The following table holds calculated change in volume per atom and distance to the site's neighbours for 16 point defects in crystals that contain tellurium. We run all calculations with PET-MAD-S 1.6 in UPET 0.3.1.

```
crystal      crystal structure                                                                defect  change in volume (%)  mean distance to neighbours (Å)
Te                      P3_121                                                              5.56% Ca                -4.630                            3.138
Hg2TeS                     R3m                                            Au-doped, cell of 28 atoms                -1.614                            2.612
GeSb2Te4                  R-3m                                            Si-doped, cell of 28 atoms                -1.338                            2.926
ZnCdTeSe                    Cm                                            Cu-doped, cell of 24 atoms                -1.267                            2.530
InTe                    I4/mmm                        6.25% P, +1% biaxial strain in the (001) plane                -1.232                            2.829
CdCu2GeTe4                  C2  As-doped, +0.75% biaxial strain in the (110) plane, cell of 40 atoms                -0.726                            2.462
CdPb3Te4                  R-3m                                            Ag-doped, cell of 32 atoms                -0.523                            3.087
LuTe                 NiAs type                                                               5.56% I                -0.473                            3.105
SnPbTeS                    R3m                                            Ga-doped, cell of 28 atoms                -0.253                            3.194
Zn5CdTe6                    Cm                                                                20% Li                 0.331                            2.700
Cd2Pb3Te5                 C2/m                                                                25% In                 0.620                            3.130
Rb2TeBr6                 Fm-3m                                            Cs-doped, cell of 36 atoms                 0.624                            3.883
Mg2Zn4Te3S3                 Cm                                            Ga-doped, cell of 36 atoms                 0.638                            2.528
Pb4TeSeS2                   Cm                                                                25% As                 1.034                            3.013
PtTeSe                    P3m1                                            Bi-doped, cell of 27 atoms                 1.585                            2.766
Zn2TeSe                    R3m                                            Bi-doped, cell of 28 atoms                 2.313                            2.639
```

At the top of the range for change in volume per atom stands Bi-doped Zn2TeSe with 2.313 %. At the bottom stands Te with 5.56% Ca with -4.630 %. Across the table, distance to the site's neighbours and change in volume per atom vary without a clear pattern between them. The 4 crystals that contain selenium have a mean change in volume per atom of 0.916 %, the others one of -0.715 %.